Computed values for crystals of space group I4/mmm: density, degree of spin polarisation near the Fermi level and net spin moment per atom

The table summarizes PBEsol results from Quantum ESPRESSO for the density, degree of spin polarisation near the Fermi level and net spin moment per atom of 8 crystals of space group I4/mmm.

```
crystal    density (g/cm³)  degree of spin polarisation (%)  net moment per atom (μB)
FeCo2Pd               9.81                             70.0                     1.630
Ni                    9.28                             70.7                     0.611
Mn8Cr                 8.59                             33.1                     0.577
Al2Co2Cu              6.61                             51.1                     0.512
Hf2CrCN2             11.48                             21.4                     0.368
Na2CuO2               3.39                             95.7                     0.200
Sr2RhS2O2             5.20                             46.9                     0.151
Sr2VO4                5.39                             82.7                     0.117
```

- Of all entries, Hf2CrCN2 shows the highest density, 11.48 g/cm³, and Na2CuO2 the lowest, 3.39 g/cm³.
- Looking down the table, the crystals with a larger net spin moment per atom mostly show a higher density as well.
- Not every crystal follows this pattern. Compare Ni and Hf2CrCN2, whose net spin moment per atom values are 0.611 μB and 0.368 μB, respectively. Although the net spin moment per atom of Ni is larger, its density (9.28 g/cm³) is lower than that of Hf2CrCN2 (11.48 g/cm³).
- Splitting the table helps here: the 3 crystals that contain oxygen average 4.66 g/cm³ in density, the remaining ones 9.15 g/cm³.